# Overview of the calculated maximum zone-centre phonon frequency without LO shift and density of crystals of space group P-4m2

The table collects the calculated maximum zone-centre phonon frequency without LO shift and density of 12 crystals of space group P-4m2, obtained with PET-OMAD-S as implemented in UPET. The column of mean atomic masses is given by the formula of each crystal rather than by the calculations.

| crystal | max. phonon at Γ, no LO shift (cm⁻¹) | mean atomic mass (u) | density (g/cm³) |
|---|---|---|---|
| La2ZnAgSb4 | 153.2 | 117.3 | 7.73 |
| In6BiSb5 | 179.1 | 125.6 | 5.94 |
| KBaInP2 | 274.9 | 70.6 | 3.14 |
| CsKMgS2 | 277.2 | 52.1 | 2.92 |
| AlIn3P4 | 405.7 | 61.9 | 4.28 |
| Al4AsP3 | 453.4 | 34.5 | 2.72 |
| LuAlSnC2 | 453.6 | 68.9 | 6.73 |
| Ga2PN | 511.0 | 46.1 | 4.99 |
| Al2PN | 533.1 | 24.7 | 2.78 |
| ScInN2 | 585.3 | 46.9 | 5.25 |
| SiPbC2 | 678.4 | 64.8 | 7.82 |
| YAl2Ga3N6 | 743.4 | 36.3 | 5.03 |

Across the table, a higher maximum zone-centre phonon frequency without LO shift mostly coincides with a lower mean atomic mass. An exception to this tendency is provided by SiPbC2 and Al4AsP3: SiPbC2 has the higher maximum zone-centre phonon frequency without LO shift of the two (678.4 cm⁻¹ against 453.4 cm⁻¹), yet its mean atomic mass (64.8 u) is higher than that of Al4AsP3 (34.5 u). The maximum zone-centre phonon frequency without LO shift is highest for YAl2Ga3N6 (743.4 cm⁻¹) and lowest for La2ZnAgSb4 (153.2 cm⁻¹). Averaged over the 4 crystals that contain nitrogen, the maximum zone-centre phonon frequency without LO shift is 593.2 cm⁻¹. For the other crystals, the average is 359.4 cm⁻¹.